Every value in the table below is a calculated one: VASP 6.6.1 was used with r2SCAN to obtain the maximum gap near the Fermi level and maximum atomic spin moment of 14 point defects in crystals that contain zirconium. Before these calculations, the structures had been relaxed with another method, PBEsol.

| crystal | crystal structure | defect | max. gap near the Fermi level (eV) | max. spin moment of an atom (μB) |
|---|---|---|---|---|
| Zr3GeO8 | I-42m | Y-doped, cell of 24 atoms | 4.6 | 0.105 |
| ZrTiPb2O6 | Amm2 | 8.33% N | 1.4 | 0.524 |
| ZrHfSi2O8 | I-4 | Cl-doped, cell of 24 atoms | 4.3 | 0.612 |
| BaZrO3 | I4/mcm | 16.7% N | 1.9 | 0.583 |
| ZrHfO4 | P-4m2 | Zr vacancy, cell of 23 atoms | 2.9 | 0.645 |
| ZrTi2Pb3O9 | Pm | Nb-doped, cell of 30 atoms | 2.3 | 0.273 |
| ZrTiSi2O8 | Pm | 6.25% N | 2.1 | 0.577 |
| Mg2ZrO4 | Imma | Zr vacancy, cell of 27 atoms | 3.1 | 0.691 |
| ZrHf3O8 | Pmm2 | Y-doped, cell of 24 atoms | 4.9 | 0.082 |
| ZrTiO4 | Pmc2_1 | Ti vacancy, cell of 23 atoms | 1.8 | 0.911 |
| Zr3HfO8 | P-4m2 | 12.5% N | 0.9 | 0.561 |
| ZrO2 | Pca2_1 | 25% Nb | 3.1 | 0.797 |
| Zr2SiGeO8 | P-4m2 | Sb-doped, cell of 24 atoms | 2.8 | 0.229 |
| ZrSiO4 | Imm2 | 25% Sb, −1.5% biaxial strain in the (110) plane | 2.7 | 0.225 |

There is no obvious tendency connecting maximum gap near the Fermi level and maximum atomic spin moment in this table, so one cannot be used to guess the other. Of all the crystals in the table, the Ti vacancy in ZrTiO4 has the largest maximum atomic spin moment, at 0.911 μB, and Y-doped ZrHf3O8 the smallest maximum atomic spin moment, at 0.082 μB.